### Computed values for crystals that contain hafnium: maximum zone-centre phonon frequency without LO shift, density of states near the Fermi level and mean nearest-neighbour distance

The following table gathers 14 crystals that contain hafnium. For each of them, the maximum zone-centre phonon frequency without LO shift, density of states near the Fermi level and mean nearest-neighbour distance were obtained by calculation with r2SCAN in VASP.

```
crystal     structure  max. phonon at Γ, no LO shift (cm⁻¹)  DOS within 0.2 eV of the Fermi level (states/eV per atom)  mean nearest-neighbour distance (Å)
HfPd2          I4/mmm                                192.40                                                       0.56                               2.7829
MgHf             Cmcm                                321.07                                                       1.08                               2.8986
Hf2CN          P4/mmm                                552.77                                                       0.20                               2.2846
HfInFeCo        F-43m                                239.96                                                       0.24                               2.6730
HfCd2     cubic Laves                                255.30                                                       1.12                               2.9607
HfAu2          I4/mmm                                144.85                                                       0.47                               2.8949
HfBe2          P6/mmm                                633.14                                                       0.49                               2.3523
HfTaC            P3m1                                600.16                                                       0.85                               2.2244
Hf2WC3         I4/mmm                                694.58                                                       0.33                               2.2210
HfIn3N4         Pm-3m                                483.97                                                       0.26                               2.3367
HfTe          WC type                                178.92                                                       0.13                               2.8929
Hf2Ag          I4/mmm                                161.53                                                       0.35                               2.9969
HfW              Cmmm                                155.28                                                       1.12                               2.8534
HfTaGe2        P4/mmm                                255.90                                                       0.48                               2.6495
```

- A larger mean nearest-neighbour distance mostly goes together with a lower maximum zone-centre phonon frequency without LO shift in this table, although some crystals depart from this.
- MgHf is an exception: its mean nearest-neighbour distance is larger than that of HfPd2 (2.8986 Å against 2.7829 Å), yet its maximum zone-centre phonon frequency without LO shift is higher, 321.07 cm⁻¹ against 192.40 cm⁻¹.
- The comparison of HfCd2 with HfW likewise runs against the trend. The mean nearest-neighbour distance of HfCd2 is larger (2.9607 Å versus 2.8534 Å), but its maximum zone-centre phonon frequency without LO shift of 255.30 cm⁻¹ is higher than the 155.28 cm⁻¹ of HfW.
- Among the 3 crystals that contain carbon, the mean maximum zone-centre phonon frequency without LO shift is 615.84 cm⁻¹. The remaining crystals have a mean of 274.76 cm⁻¹.
- Of all the crystals in the table, Hf2WC3 has the highest maximum zone-centre phonon frequency without LO shift, 694.58 cm⁻¹, and HfAu2 the lowest, 144.85 cm⁻¹.